## Band gaps of crystals of space group C2

For 12 crystals of space group C2, the band gaps were calculated at the revTPSS level using VASP 6.6.1. The results are collected in the following table. All structures had been relaxed with PBEsol before these calculations were made. The mean atomic mass column is derived from the formula of each crystal, not calculated.

```
crystal,mean atomic mass (u),band gap (eV)
Zr4Si7Ge,52.8,0.000
V4Si7Ge,39.4,0.000
W2MoSiGe5,95.0,0.000
Ti4Si7Ge,38.4,0.000
Cu2NCl,44.1,0.000
Ga2Ag2Se3S,78.0,0.699
HfTiZn2Cu4Se8,77.7,0.822
Mg2Cd2TeSe3,79.7,1.702
Mg2Cd2Te3Se,91.9,1.716
SiGeSn2O8,38.8,2.896
Si2SnO6,30.1,3.585
LaLuSi2O7,43.8,4.839
```

Plotting the mean atomic mass against the band gap for these entries gives no recognizable trend.

Calculations of this type do not establish that all of these crystals can be made, and some have never been more than a model.